Point defects in crystals that contain arsenic: maximum gap near the Fermi level, distance to the site's neighbours and change in volume per atom

Listed below are 9 point defects in crystals that contain arsenic. Their maximum gap near the Fermi level, distance to the site's neighbours and change in volume per atom were calculated in GPAW 26.7.0 with PBEsol.

| crystal | crystal structure | defect | max. gap near the Fermi level (eV) | mean distance to neighbours (Å) | change in volume (%) |
|---|---|---|---|---|---|
| Al5AsP4 | I-4m2 | S-doped, cell of 30 atoms | 1.37 | 2.430 | -0.6 |
| Al2GaAs3 | P3m1 | 11.1% Si | 0.85 | 2.411 | -0.1 |
| GaAlAs2 | P3m1 | Si-doped, −0.8% biaxial strain in the (0001) plane, cell of 36 atoms | 0.77 | 2.396 | 0.0 |
| AlGa4As5 | I-4 | Be-doped, cell of 40 atoms | 0.80 | 2.272 | -1.5 |
| Al5GaAs6 | Pmm2 | Sn-doped, cell of 24 atoms | 0.46 | 2.607 | 2.2 |
| Ga3AlAs4 | Cm | 6.25% Se | 0.52 | 2.566 | 0.9 |
| AlIn5As3P3 | P3m1 | Hg-doped, cell of 36 atoms | 0.23 | 2.540 | -0.2 |
| Al3Ga2SbAs4 | R3m | Zn-doped, cell of 30 atoms | 0.32 | 2.484 | -0.6 |
| AlGa2As3 | Cm | 4.17% S | 0.59 | 2.477 | 0.3 |

The largest maximum gap near the Fermi level belongs to S-doped Al5AsP4 at 1.37 eV, the smallest maximum gap near the Fermi level to Hg-doped AlIn5As3P3 at 0.23 eV. On the whole, the larger the distance to the site's neighbours, the smaller the maximum gap near the Fermi level. For S-doped Al5AsP4 the distance to the site's neighbours is larger than for Si-doped GaAlAs2 (2.430 Å, 2.396 Å), but the maximum gap near the Fermi level is larger (1.37 eV, 0.77 eV). Likewise, Sn-doped Al5GaAs6 has a larger distance to the site's neighbours than Hg-doped AlIn5As3P3 (2.607 Å against 2.540 Å) but a larger maximum gap near the Fermi level (0.46 eV against 0.23 eV).